## Crystals of space group Fd-3m that contain oxygen: lattice parameter a and density

This table contains lattice parameter a and density of 7 crystals of space group Fd-3m that contain oxygen. The values come from CHGNet 0.3.0 calculations run in the chgnet package. The column for mean atomic mass is computed from the formula alone.

```
crystal	mean atomic mass (u)	a (Å)	density (g/cm³)
La2Ti2O7	44.14	10.484	5.597
In2Ge2O7	44.26	9.892	6.681
CuO2	31.85	8.276	4.478
CsAlO2	47.97	8.205	4.615
Co3O4	34.40	8.154	5.900
RbAlO2	36.11	8.105	3.604
KAlO2	24.52	8.067	2.482
```

The lattice parameter a ranges from 8.067 Å for KAlO2 to 10.484 Å for La2Ti2O7. The data show a tendency for lattice parameter a to increase with density: entries with a higher density mostly have a larger lattice parameter a. The tendency does not hold for Co3O4 compared with CuO2. With density values of 5.900 g/cm³ and 4.478 g/cm³, their lattice parameters a are 8.154 Å and 8.276 Å, so the lattice parameter a of Co3O4 is smaller. The lattice parameter a increases steadily through the series KAlO2 8.067 Å, RbAlO2 8.105 Å, CsAlO2 8.205 Å, in which one element is replaced by the next heavier member of its group. Separating the 3 crystals that contain aluminium from the others gives mean lattice parameters a of 8.126 Å and 9.201 Å, respectively.